### Computed mean nearest-neighbour distance and work function of films with (11-20) faces

The following table summarizes calculated mean nearest-neighbour distance and work function for 14 films with (11-20) faces. The calculations employed PBE as implemented in GPAW.

\begin{tabular}{lrrrr}
\hline
crystal & crystal structure & film & mean nearest-neighbour distance (Å) & work function (eV) \\
\hline
SrCaGe4(11-20) & – & 8 Å, Ca at the surface & 2.781 & 3.990 \\
Li6Ga2InCd(11-20) & – & 9 Å, Cd at the surface & 2.729 & 3.684 \\
MnCrTe2(11-20) & R3m & 8.9 Å & 2.665 & 4.758 \\
Nb3W2Mo(11-20) & P3m1 & 4.6 Å & 2.608 & 4.401 \\
ZrS(11-20) & WC type & 3.5 Å & 2.601 & 4.322 \\
ZrTiGe2(11-20) & P-6m2 & 5.9 Å & 2.573 & 4.023 \\
AlCu(11-20) & R-3m & 5.6 Å & 2.503 & 4.006 \\
TiCu(11-20) & WC type & 5.4 Å & 2.494 & 3.263 \\
CoAuAs2(11-20) & P-3m1 & 5.8 Å & 2.410 & 4.913 \\
Ni2AsI(11-20) & P-6m2 & 7.5 Å & 2.409 & 4.612 \\
CoCu(11-20) & WC type & 5.0 Å & 2.392 & 4.415 \\
Ge3C(11-20) & P3m1 & 9.1 Å & 2.116 & 4.320 \\
TaNbC2(11-20) & P-6m2 & 3.7 Å & 2.063 & 3.915 \\
GeC(11-20) & R-3m & 4.9 Å & 1.709 & 4.665 \\
\hline
\end{tabular}

A comparison of the mean nearest-neighbour distance with the work function yields no discernible pattern across this set. The largest mean nearest-neighbour distance in the table, 2.781 Å, belongs to SrCaGe4(11-20), and the smallest, 1.709 Å, to GeC(11-20).